I computed elastic constant C44, elastic constant C12, mean nearest-neighbour distance and elastic constant C11 for 10 crystals of three elements with SevenNet-l3i5, using SevenNet 0.13.0. The results are in the table.

| crystal | structure | C44 (GPa) | C12 (GPa) | mean nearest-neighbour distance (Å) | C11 (GPa) |
|---|---|---|---|---|---|
| Al2PtRh | P4/mmm | 54 | 207 | 2.6267 | 167.96 |
| TiNbN2 | P-6 | 111 | 193 | 2.0543 | 321.17 |
| SrScIr4 | F-43m | 64 | 171 | 2.8237 | 225.18 |
| MgCo6Si6 | P6/mmm | 63 | 113 | 2.3642 | 270.58 |
| Ni3CuSn2 | P6/mmm | 40 | 109 | 2.5909 | 154.44 |
| BaPbO3 | cubic perovskite | 54 | 55 | 2.3592 | 198.43 |
| SnPb4Se5 | I4/mmm | 13 | 47 | 3.0761 | 73.15 |
| SiGe3Sn2 | P3m1 | 16 | 40 | 2.5539 | 77.02 |
| Zr2TeS3 | R-3m | 20 | 24 | 2.6398 | 55.59 |
| Na2InPb | F-43m | 2 | 21 | 3.3218 | 20.21 |

A larger mean nearest-neighbour distance tends to go with a lower elastic constant C11, though not in every case. SrScIr4 and SiGe3Sn2 go against this. SrScIr4 has the larger mean nearest-neighbour distance (2.8237 Å against 2.5539 Å), yet its elastic constant C11 is higher: 225.18 GPa against 77.02 GPa. The mean nearest-neighbour distance is largest for Na2InPb, with 3.3218 Å, and smallest for TiNbN2, with 2.0543 Å.